# Density of states near the Fermi level and outward shift of the neighbours for a set of aluminium vacancies

The table lists the density of states near the Fermi level and outward shift of the neighbours of 10 aluminium vacancies, calculated with r2SCAN in VASP 6.6.1.

<table>
<tr><th>crystal</th><th>crystal structure</th><th>defect</th><th>DOS within 0.4 eV of the Fermi level (states/eV per atom)</th><th>mean outward shift of neighbours (Å)</th></tr>
<tr><td>TiNbAl6</td><td>C2/m</td><td>Al vacancy (next to 8 Al, 2 Nb and 2 Ti), cell of 23 atoms</td><td>0.45</td><td>-0.012</td></tr>
<tr><td>AlCu3</td><td>Pmmm</td><td>Al vacancy, cell of 31 atoms</td><td>0.28</td><td>-0.040</td></tr>
<tr><td>Al2AgPd</td><td>Heusler</td><td>Al vacancy, cell of 31 atoms</td><td>0.24</td><td>-0.033</td></tr>
<tr><td>MgAl2</td><td>I4/mmm</td><td>Al vacancy, cell of 26 atoms</td><td>0.40</td><td>-0.018</td></tr>
<tr><td>Al3Ni</td><td>Pmmm</td><td>Al vacancy (next to 10 Al and 2 Ni), cell of 31 atoms</td><td>0.37</td><td>-0.044</td></tr>
<tr><td>AlCu</td><td>C2/m</td><td>Al vacancy (next to 6 Al and 6 Cu), cell of 29 atoms</td><td>0.22</td><td>-0.050</td></tr>
<tr><td>HfNbAlC</td><td>P-3m1</td><td>Al vacancy, cell of 31 atoms</td><td>0.41</td><td>-0.009</td></tr>
<tr><td>Sr3AlO</td><td>Pm-3m</td><td>Al vacancy, cell of 39 atoms</td><td>0.54</td><td>0.080</td></tr>
<tr><td>AlPt3</td><td>I4/mcm</td><td>Al vacancy, cell of 31 atoms</td><td>0.58</td><td>-0.021</td></tr>
<tr><td>Al7Cu</td><td>C2/m</td><td>Al vacancy (site 3 of 4), cell of 23 atoms</td><td>0.39</td><td>-0.032</td></tr>
</table>

The outward shift of the neighbours ranges from -0.050 Å for the Al vacancy in AlCu to 0.080 Å for the Al vacancy in Sr3AlO. Crystals with a larger outward shift of the neighbours tend to have a higher density of states near the Fermi level. Compared with the Al vacancy in AlPt3, the Al vacancy in HfNbAlC has a larger outward shift of the neighbours (-0.009 Å against -0.021 Å), while its density of states near the Fermi level is lower (0.41 states/eV per atom against 0.58 states/eV per atom).